Below we give the mean nearest-neighbour distance, density of states near the Fermi level, work function and surface energy for 16 films that contain nitrogen, as calculated with r2SCAN in the unnamed code.

| crystal | crystal structure | film | mean nearest-neighbour distance (Å) | DOS within 0.2 eV of the Fermi level (states/eV per atom) | work function (eV) | surface energy (J/m²) |
|---|---|---|---|---|---|---|
| WMoN2(10-10) | P-3m1 | 7.3 Å | 2.0944 | 0.36 | 4.495 | 2.2 |
| Cr2N(10-10) | P-31m | 8.2 Å | 1.8735 | 0.76 | 4.324 | 2.6 |
| TiTaCN(11-20) | R3m | 7.7 Å | 2.0713 | 0.38 | 3.516 | 3.2 |
| HfVN2(11-20) | P-6m2 | 8.9 Å | 2.0419 | 0.47 | 3.926 | 2.2 |
| HfTi2CN2(110) | I4/mmm | 4.4 Å | 2.0887 | 0.47 | 2.590 | 1.6 |
| NbMoN2(11-20) | P-6m2 | 7.2 Å | 2.1069 | 0.50 | 4.309 | 2.4 |
| Y4TaN5(110) | I4 | 10.5 Å | 2.2100 | 0.39 | 2.580 | 1.9 |
| ZrTa2N3(10-10) | P-62m | 9.2 Å | 2.0647 | 0.34 | 4.859 | 3.0 |
| Zr3HfN4(100) | Imm2 | 4.7 Å | 2.1123 | 0.62 | 3.726 | 2.6 |
| TaNbN(100) | P4/nmm | 4.7 Å | 2.0708 | 0.69 | 3.761 | 2.7 |
| ZrHfN2(010) | C2/m | 7.9 Å | 2.1609 | 0.53 | 4.003 | 2.6 |
| TiN(001) | rock salt | 18.9 Å | 2.0786 | 0.40 | 2.771 | 1.5 |
| Y4HfN5(110) | I4/m | 21.3 Å | 2.3005 | 0.20 | 1.825 | 1.9 |
| NbWCN(11-20) | P3m1 | 7.3 Å | 2.1095 | 0.52 | 4.384 | 3.5 |
| ZrTi2N3(10-10) | P-3m1 | 8.0 Å | 2.0258 | 0.45 | 4.035 | 2.7 |
| HfMoN2(11-20) | P-6m2 | 7.4 Å | 2.1013 | 0.65 | 3.965 | 1.7 |

Of all entries, Cr2N(10-10) shows the highest density of states near the Fermi level, at 0.76 states/eV per atom, while Y4HfN5(110) shows the lowest density of states near the Fermi level, at 0.20 states/eV per atom. In this set, the work function does not follow the density of states near the Fermi level in any evident way.